For 11 crystals of space group Amm2 that contain chlorine the table gives band gaps. The numbers were calculated with LDA, run in GPAW 26.7.0. Before these calculations, the structures had been relaxed with rev-vdW-DF2. The mean atomic mass is not a calculated result. It follows directly from the formula.

| crystal | mean atomic mass (u) | band gap (eV) |
|---|---|---|
| Ru2Br3Cl3 | 68.5 | 0.000 |
| ZnNiN2Cl2 | 37.2 | 0.000 |
| Co2BrCl5 | 46.9 | 0.608 |
| In2ICl | 98.0 | 0.967 |
| SnPbSbCl | 120.8 | 0.000 |
| Tl2ICl | 142.8 | 1.466 |
| Li2ICl | 44.1 | 3.318 |
| Au2ICl | 139.1 | 0.000 |
| Co2Br5Cl | 69.1 | 0.518 |
| MoSiN2Cl4 | 36.7 | 1.578 |
| InAgBrCl | 84.5 | 0.902 |

In this table, band gap and mean atomic mass show no clear relation. Averaged over the 4 crystals that contain iodine, the band gap is 1.438 eV, against 0.515 eV for the rest.